**Computed volume per atom and formation energy for crystals of space group R32**

Calculated values of volume per atom and formation energy for 12 crystals of space group R32 are collected in the table. All calculations used MACE-MPA-0 and were run in MACE 0.3.16.

```
crystal,volume per atom (Å³),formation energy (eV/atom)
Ta2InCuO6,12.640,-2.1353
GdYAl2O6,10.454,-3.4274
SiO2,16.436,-2.9497
CaSc2NbO6,12.620,-3.0783
YTiAl2O6,9.943,-3.1266
GeO2,19.603,-1.7632
Zn6TeSe5,20.261,-0.3655
Sc2TiPbO6,13.061,-2.8232
Sc2PbB2S7,29.456,-0.8636
Ta2CuAgO6,11.915,-2.1289
Ni3S2,13.419,-0.3580
YAl2BO6,9.730,-2.7720
```

Sc2PbB2S7 has the largest volume per atom in the table, at 29.456 Å³, and YAl2BO6 the smallest, at 9.730 Å³. Crystals with a larger volume per atom tend to have a higher formation energy as well. The trend does not hold for SiO2 relative to Ta2CuAgO6. The volume per atom is larger for SiO2 (16.436 Å³) than for Ta2CuAgO6 (11.915 Å³), while the formation energy is lower for SiO2 (-2.9497 eV/atom) than for Ta2CuAgO6 (-2.1289 eV/atom). Averaged over the 9 crystals that contain oxygen, the volume per atom is 12.934 Å³, against 21.045 Å³ for the rest.